# Results for films that contain titanium: work function and density of states near the Fermi level

The table below lists the work function and density of states near the Fermi level of 14 films that contain titanium, which we calculate with r2SCAN in VASP 6.6.1.

```
crystal,crystal structure,film,work function (eV),DOS within 0.2 eV of the Fermi level (states/eV per atom)
Ti2SiGe(100),Pmn2_1,5.5 Å,4.1,0.4
TiW3(100),C2/m,8.9 Å,4.8,0.9
TiAlCoCu(110),Pmm2,4.4 Å,4.6,0.8
TiTaSi4(010),Amm2,5.3 Å,4.7,0.6
Ti3Sn(10-11),P6_3/mmc,3.4 Å,3.8,1.5
TiGe2(010),Fddd,10.7 Å,4.7,0.5
TiCoSi4(010),Amm2,6.9 Å,4.6,0.4
TiGa3(111),Cu3Au type,11.4 Å,4.3,0.3
ZrTiNbN3(110),I4mm,4.4 Å,2.6,0.5
Ti2Mo3(100),C2/m,6.3 Å,3.4,1.2
TiMo(010),Cmmm,4.6 Å,4.7,1.2
TiNbGe4(110),F222,6.5 Å,4.5,0.4
TiSe(11-20),NiAs type,8.4 Å,3.8,0.8
Ti2GaC(11-20),P6_3/mmc,7.6 Å,3.1,0.7
```

TiW3(100) has the largest work function in the table, 4.8 eV, and ZrTiNbN3(110) has the smallest, 2.6 eV. We find no clear connection between the work function and the density of states near the Fermi level of these crystals.